**Crystals that contain tellurium: minimum direct gap and effective hole mass**

The following table gives the minimum direct gap and effective hole mass for 11 crystals that contain tellurium. Every entry is the result of an LDA calculation performed with GPAW. I did not relax the structures with the method used for the properties but beforehand, with r2SCAN.

```
crystal             minimum direct gap (eV)  hole mass (mₑ)
Cs2TeCl6 (Fm-3m)                       2.74           2.236
K2TeCl6 (P2_1/c)                       2.79           1.905
Al2TeS2 (I4_1md)                       2.75           1.569
Ga2TeS2 (I4_1md)                       2.03           1.533
RbKTe3 (Cmc2_1)                        0.61           0.814
K6ZnTe4 (P6_3mc)                       1.43           0.688
Li2CdGeTe4 (I-42m)                     0.66           0.285
AlTlCdTe4 (I-4)                        0.56           0.182
MgZnCd3Te5 (Cm)                        0.80           0.177
Zn2CdTe3 (Cmc2_1)                      0.83           0.177
ZnCd3Te4 (Pm)                          0.47           0.141
```

Of the crystals in the table, K2TeCl6 has the largest minimum direct gap, 2.79 eV, and ZnCd3Te4 the smallest, 0.47 eV. I find that effective hole mass and minimum direct gap tend to rise together: where the effective hole mass is larger, the minimum direct gap is usually larger as well. I note an exception in RbKTe3 and Zn2CdTe3. Although RbKTe3 has a larger effective hole mass (0.814 mₑ) than Zn2CdTe3 (0.177 mₑ), its minimum direct gap of 0.61 eV is smaller than the 0.83 eV found for Zn2CdTe3. If I take only the 5 crystals that contain cadmium, the mean minimum direct gap comes to 0.66 eV. The remaining crystals give a mean of 2.06 eV.